This exercise uses calculated data for 9 films that contain lutetium. The table gives surface energy and mean nearest-neighbour distance, obtained with MACE-MPA-0 in MACE 0.3.16.

```
crystal	crystal structure	film	surface energy (J/m²)	mean nearest-neighbour distance (Å)
Lu2Si3N4O3(100)	P-42_1m	3.8 Å	1.7	1.771
LuGaO3(001)	C2/m	6.0 Å	1.3	1.903
Lu2Si2O7(110)	C2/m	5.3 Å	1.2	1.736
LuInO3(100)	C2/m	11.7 Å	0.9	2.156
NaLuO2(001)	I4_1/amd	7.5 Å	0.9	2.213
LuGa3(111)	Cu3Au type	9.8 Å	0.9	2.883
LuS(110)	rock salt	5.6 Å	0.9	2.688
Lu2O3(0001)	P-3m1	5.8 Å	0.8	2.226
Lu2S3(0001)	R-3c	12.0 Å	0.4	2.612
```

The highest surface energy in the table belongs to Lu2Si3N4O3(100), at 1.7 J/m². The lowest belongs to Lu2S3(0001), at 0.4 J/m². Compare any two crystals in the table. In most cases, the one with the larger mean nearest-neighbour distance has the lower surface energy. LuGa3(111) and Lu2O3(0001) run against this tendency. Although LuGa3(111) has the larger mean nearest-neighbour distance (2.883 Å, compared with 2.226 Å for Lu2O3(0001)), its surface energy of 0.9 J/m² is higher than the 0.8 J/m² of Lu2O3(0001). Of the crystals in the table, 6 contain oxygen. Their average surface energy is 1.1 J/m². For the remaining crystals the average is 0.7 J/m².